### Crystals of three elements: calculated density and mean nearest-neighbour distance

For 13 crystals of three elements, the density and mean nearest-neighbour distance were calculated with PBEsol using GPAW 26.7.0, and the values are given below.

| crystal | density (g/cm³) | mean nearest-neighbour distance (Å) |
|---|---|---|
| PSe2F (Amm2) | 3.144 | 1.979 |
| TiWC2 (P3m1) | 8.880 | 2.030 |
| Hf5GeN8 (R-3m) | 10.079 | 2.083 |
| FeMoB (P-62m) | 8.848 | 2.221 |
| Co3NiSi8 (Pm-3m) | 5.031 | 2.306 |
| NiRuSi4 (P4/nmm) | 5.403 | 2.372 |
| VCo2Ge (Heusler) | 8.639 | 2.470 |
| Ir3Te5Se (Cm) | 10.542 | 2.583 |
| Zn2Cr3Au (P-3m1) | 9.133 | 2.635 |
| Ti2AlCu (Cmmm) | 5.229 | 2.672 |
| La3CI5 (P-1) | 5.334 | 2.773 |
| SrAgAs (P6_3/mmc) | 6.196 | 2.835 |
| In2AuCl3 (P-3m1) | 5.639 | 2.919 |

The mean nearest-neighbour distance ranges from 1.979 Å for PSe2F to 2.919 Å for In2AuCl3. Across these crystals, the mean nearest-neighbour distance gives no clear indication of the density. The mean nearest-neighbour distance is nearly the same for Zn2Cr3Au (2.635 Å) and Ti2AlCu (2.672 Å), but the density differs clearly: 9.133 g/cm³ against 5.229 g/cm³.